### Table of maximum atomic spin moment and maximum gap near the Fermi level for point defects in crystals that contain chlorine

Each row of the table is one of 8 point defects in crystals that contain chlorine. The columns give the maximum atomic spin moment and maximum gap near the Fermi level. All entries were obtained with r2SCAN in GPAW. Each crystal structure was first relaxed with PBEsol. The present values were calculated afterwards.

| crystal | crystal structure | defect | max. spin moment of an atom (μB) | max. gap near the Fermi level (eV) |
|---|---|---|---|---|
| CsNiCl3 | P6_3/mmc | Cs interstitial, cell of 31 atoms | 1.6 | 1.022 |
| Cs2PdCl4 | P4/mmm | Cs vacancy, cell of 27 atoms | 0.1 | 2.056 |
| Li5AgCl6 | P-3m1 | Se-doped, cell of 48 atoms | 0.3 | 3.273 |
| AlGaCl6 | – | Pb-doped, sheet, cell of 32 atoms | 0.2 | 2.797 |
| CsCl | CsCl type | Cl vacancy, cell of 31 atoms | 0.0 | 4.572 |
| AlH6ClO4 | C2/c | Cu interstitial, cell of 49 atoms | 0.2 | 1.095 |
| NaCl | rock salt | Cl vacancy, cell of 53 atoms | 0.0 | 4.366 |
| LiCl | rock salt | Pt-doped, cell of 32 atoms | 0.7 | 1.710 |

The table shows a tendency. A larger maximum atomic spin moment usually comes with a smaller maximum gap near the Fermi level. Se-doped Li5AgCl6 and the Cs vacancy in Cs2PdCl4 go against this tendency. Se-doped Li5AgCl6 has the larger maximum atomic spin moment, 0.3 μB against 0.1 μB. Yet its maximum gap near the Fermi level is larger, 3.273 eV against 2.056 eV.